Calculated effective electron masses of crystals that contain hafnium

Calculated effective electron masses for 9 crystals that contain hafnium. Method: r2SCAN+rVV10. Code: VASP 6.6.1. Crystal structures: relaxed with r2SCAN+D3(BJ) first. The values here were calculated on those. Mean atomic mass is not a calculated result. It follows from the formula.

| crystal | structure | mean atomic mass (u) | electron mass (mₑ) |
|---|---|---|---|
| HfSn2Se4S2 | Cm | 88.4 | 0.99 |
| Hf2Sn2Se5S3 | Cm | 90.5 | 0.74 |
| Hf4TiSnS12 | P-1 | 70.3 | 0.70 |
| Zr2HfSe3S3 | P3m1 | 77.1 | 0.61 |
| HfSeS | C2/m | 96.5 | 0.59 |
| ZrHf3Se3S5 | Pm | 85.3 | 0.51 |
| ZrHf3Se8 | P-1 | 104.9 | 0.49 |
| Hf2Se3S | Pm | 104.3 | 0.49 |
| HfPtSe4 | P2/m | 114.9 | 0.33 |

Effective electron mass runs from 0.33 mₑ for HfPtSe4 up to 0.99 mₑ for HfSn2Se4S2. Most crystals here follow one pattern. The larger the effective electron mass, the lower the mean atomic mass. A few break it. Compare HfSn2Se4S2 and Hf4TiSnS12. HfSn2Se4S2 has the larger effective electron mass, 0.99 mₑ against 0.70 mₑ. But its mean atomic mass is higher, 88.4 u against 70.3 u. Another exception: Hf2Sn2Se5S3 against Zr2HfSe3S3. The effective electron mass of Hf2Sn2Se5S3 is larger, 0.74 mₑ against 0.61 mₑ. Its mean atomic mass is still higher, 90.5 u against 77.1 u. Split the table. The 3 crystals that contain tin have a mean effective electron mass of 0.81 mₑ. The remaining ones have 0.50 mₑ.